Using SevenNet-0 as implemented in SevenNet 0.13.0, we computed the mean nearest-neighbour distance, density and formation energy of 10 crystals that contain potassium. The table below summarizes these values. The mean atomic mass is included for reference and is obtained from the formula alone, not from the calculations.

| crystal | mean nearest-neighbour distance (Å) | mean atomic mass (u) | density (g/cm³) | formation energy (eV/atom) |
|---|---|---|---|---|
| K2SeO (P-6m2) | 2.575 | 43.3 | 2.556 | −0.8943 |
| K5I2N (P4/mmm) | 3.261 | 57.9 | 2.480 | −0.5759 |
| KSmO2 (P6_3/mmc) | 2.401 | 55.4 | 4.523 | −2.4747 |
| KZr2TiO6 (Amm2) | 2.108 | 36.5 | 4.180 | −2.8062 |
| K2NaP (P6_3mc) | 3.094 | 33.0 | 1.689 | −0.2296 |
| KTlSeO (Pmm2) | 2.448 | 84.6 | 4.960 | −0.7670 |
| K3P (P6_3/mmc) | 3.311 | 37.1 | 1.726 | −0.2477 |
| KBiF6 (P4_2/mcm) | 2.123 | 45.3 | 3.980 | −2.1751 |
| KNaGa2O4 (P1) | 2.143 | 33.2 | 4.653 | −1.7528 |
| KScZr2O6 (Amm2) | 2.120 | 36.2 | 4.117 | −3.0173 |

The mean nearest-neighbour distance ranges from 2.108 Å for KZr2TiO6 up to 3.311 Å for K3P. There is a broad tendency for the mean nearest-neighbour distance to be larger in crystals whose formation energy is higher. Compare KZr2TiO6 with KScZr2O6. The formation energy is higher for KZr2TiO6 (−2.8062 eV/atom against −3.0173 eV/atom), but the mean nearest-neighbour distance of KZr2TiO6 is smaller (2.108 Å against 2.120 Å).

The calculations do not establish that every crystal listed here can be made, and a few of them exist only on paper.